Table of calculated substitution energy and distance to the site's neighbours for point defects in crystals that contain platinum

All values of substitution energy and distance to the site's neighbours in the table refer to 10 point defects in crystals that contain platinum and were computed with VASP at the PBE+D3(BJ) level.

```json
[
  {"crystal": "PtSnSe4", "crystal structure": "P-3m1", "defect": "I-doped, cell of 24 atoms", "substitution energy (eV)": 0.1, "mean distance to neighbours (Å)": 3.042},
  {"crystal": "PtSnTe4", "crystal structure": "P2/m", "defect": "Sb-doped, cell of 24 atoms", "substitution energy (eV)": 0.4, "mean distance to neighbours (Å)": 3.004},
  {"crystal": "HfPt2Te5Se", "crystal structure": "P3m1", "defect": "I-doped, cell of 36 atoms", "substitution energy (eV)": 0.4, "mean distance to neighbours (Å)": 2.795},
  {"crystal": "Pt3Te4", "crystal structure": "R-3m", "defect": "Br-doped, cell of 28 atoms", "substitution energy (eV)": 0.4, "mean distance to neighbours (Å)": 2.735},
  {"crystal": "HfPtTeSe3", "crystal structure": "P3m1", "defect": "Zr-doped, cell of 24 atoms", "substitution energy (eV)": -0.1, "mean distance to neighbours (Å)": 2.709},
  {"crystal": "ZrPtSe4", "crystal structure": "P-3m1", "defect": "In-doped, cell of 24 atoms", "substitution energy (eV)": 0.5, "mean distance to neighbours (Å)": 2.703},
  {"crystal": "PtTe", "crystal structure": "R-3m", "defect": "Pd-doped, cell of 28 atoms", "substitution energy (eV)": 0.1, "mean distance to neighbours (Å)": 2.664},
  {"crystal": "Pt2TeSeS2", "crystal structure": "P3m1", "defect": "Br-doped, cell of 24 atoms", "substitution energy (eV)": 0.5, "mean distance to neighbours (Å)": 2.647},
  {"crystal": "ZrPtS4", "crystal structure": "P3m1", "defect": "Nb-doped, cell of 24 atoms", "substitution energy (eV)": 1.8, "mean distance to neighbours (Å)": 2.483},
  {"crystal": "PtRhO4", "crystal structure": "P3m1", "defect": "N-doped, cell of 24 atoms", "substitution energy (eV)": 2.7, "mean distance to neighbours (Å)": 1.968}
]
```

Of all entries, N-doped PtRhO4 shows the highest substitution energy, 2.7 eV, and Zr-doped HfPtTeSe3 the lowest, -0.1 eV. The distance to the site's neighbours tends to decrease as the substitution energy increases, so that crystals whose substitution energy is higher mostly show a smaller distance to the site's neighbours. This trend does not hold for every pair, however. Of Sb-doped PtSnTe4 and Zr-doped HfPtTeSe3, Sb-doped PtSnTe4 has the higher substitution energy (0.4 eV against -0.1 eV), yet its distance to the site's neighbours (3.004 Å) is larger than that of Zr-doped HfPtTeSe3 (2.709 Å). Averaged over the 6 crystals that contain tellurium, the substitution energy is 0.3 eV, compared with 1.3 eV for the others.

All defects are neutral, and their energies refer to atoms exchanged with the pure elements.